### Band gaps for crystals that contain gold

The table below lists the band gaps of 15 crystals that contain gold, calculated with HSE06 in Quantum ESPRESSO 7.5. Structural relaxation preceded the calculations and was done with r2SCAN. Unlike the other columns, the mean atomic mass follows from the formula alone and was not calculated.

| crystal | band gap (eV) | mean atomic mass (u) |
|---|---|---|
| NaAuC2N2 (R-3) | 2.235 | 45 |
| AlAuPt2F12 (P-1) | 2.009 | 53 |
| Al2AgAuO4 (P-6m2) | 1.412 | 53 |
| Ca2Ag3AuSi2S8 (P2) | 2.029 | 57 |
| CaAgAuSiS4 (C2) | 1.675 | 63 |
| Ca2AgAu3Si2S8 (P2) | 1.856 | 68 |
| CaAu2SiS4 (I222) | 2.013 | 74 |
| Ca2AuP (Heusler) | 0.652 | 77 |
| YAuO2 (R-3m) | 3.639 | 79 |
| YAuO2 (P6_3/mmc) | 3.719 | 79 |
| LaYAu2O4 (P-3m1) | 3.729 | 86 |
| LaAuO2 (P6_3/mmc) | 3.757 | 92 |
| Sr2AuP (Heusler) | 0.920 | 101 |
| RbAu (CsCl type) | 0.449 | 141 |
| CsRbAu2 (P4/mmm) | 0.498 | 153 |

Among these crystals, the largest band gap belongs to LaAuO2, at 3.757 eV, and the smallest to RbAu, at 0.449 eV. Between band gap and mean atomic mass, the table shows no evident trend. Averaged over the 3 crystals that contain yttrium, the band gap is 3.696 eV, compared with 1.625 eV for the rest.